### Table of electron affinity and minimum direct gap for films with (010) faces

Here is what I got for 10 films with (010) faces. The table lists their electron affinity and minimum direct gap, all calculated with PBE+D4 in CP2K 2026.2. Before these calculations, the geometries had already been relaxed with PBEsol.

| crystal | crystal structure | film | electron affinity (eV) | minimum direct gap (eV) |
|---|---|---|---|---|
| CsCNO(010) | Pnma | 9.6 Å | 1.022 | 4.5 |
| Al2In3As4N(010) | R3m | 8.1 Å | 4.360 | 0.8 |
| AlGa3Sb4(010) | Cm | 4.3 Å | 3.805 | 1.4 |
| KLaC2O6(010) | Cm | 7.8 Å | 2.018 | 4.3 |
| Si2N2O(010) | Cmc2_1 | 5.5 Å | 3.752 | 2.8 |
| Au2S3(010) | Fdd2 | 7.1 Å | 4.813 | 0.5 |
| BaGa2As2(010) | P2_1/c | 19.7 Å | 2.656 | 0.9 |
| Cs2BrClO6(010) | Cm | 9.6 Å | 2.303 | 4.2 |
| Al2InAs2P(010) | Cm | 4.1 Å | 3.575 | 2.0 |
| LaSi(010) | Pnma | 4.0 Å | 2.315 | 0.3 |

The minimum direct gap and the electron affinity run against each other fairly well: a larger minimum direct gap mostly means a smaller electron affinity, with some exceptions. I'd point to AlGa3Sb4(010) and LaSi(010) as one exception. The minimum direct gap is 1.4 eV for AlGa3Sb4(010) and 0.3 eV for LaSi(010), while the electron affinity is 3.805 eV for AlGa3Sb4(010) and 2.315 eV for LaSi(010), so the electron affinity of AlGa3Sb4(010) is larger despite its larger minimum direct gap. I also see this with Si2N2O(010) compared to BaGa2As2(010). The minimum direct gap of Si2N2O(010) is larger, 2.8 eV against 0.9 eV, while its electron affinity is larger, 3.752 eV against 2.656 eV. Of all the entries, Au2S3(010) comes out with the largest electron affinity (4.813 eV), while the smallest electron affinity belongs to CsCNO(010) (1.022 eV).